For each of 6 sheets that contain sulfur, the table gives the effective electron mass, band gap and effective hole mass as calculated with GLLB-SC in GPAW. Each structure had first been relaxed with rev-vdW-DF2.

| crystal | form | electron mass (mₑ) | band gap (eV) | hole mass (mₑ) |
|---|---|---|---|---|
| GeSnSeS | 2 layers | 0.500 | 1.435 | 0.52 |
| ZnSnS2 | single layer | 0.613 | 2.971 | 2.11 |
| WS2 | single layer | 0.311 | 2.527 | 0.41 |
| MoS2 | 2 layers | 0.456 | 1.859 | 1.12 |
| Ge4TeSeS2 | 2 layers | 0.215 | 1.568 | 0.53 |
| Mo2SeS3 | 2 layers | 0.510 | 1.476 | 1.26 |

Of the crystals listed, ZnSnS2 has the largest effective electron mass (0.613 mₑ) and Ge4TeSeS2 the smallest effective electron mass (0.215 mₑ). There is a general tendency for a larger effective hole mass to be accompanied by a larger effective electron mass. One departure from the tendency involves MoS2 and GeSnSeS. Although MoS2 has the larger effective hole mass of the two, at 1.12 mₑ against 0.52 mₑ, its effective electron mass of 0.456 mₑ is smaller than the 0.500 mₑ of GeSnSeS.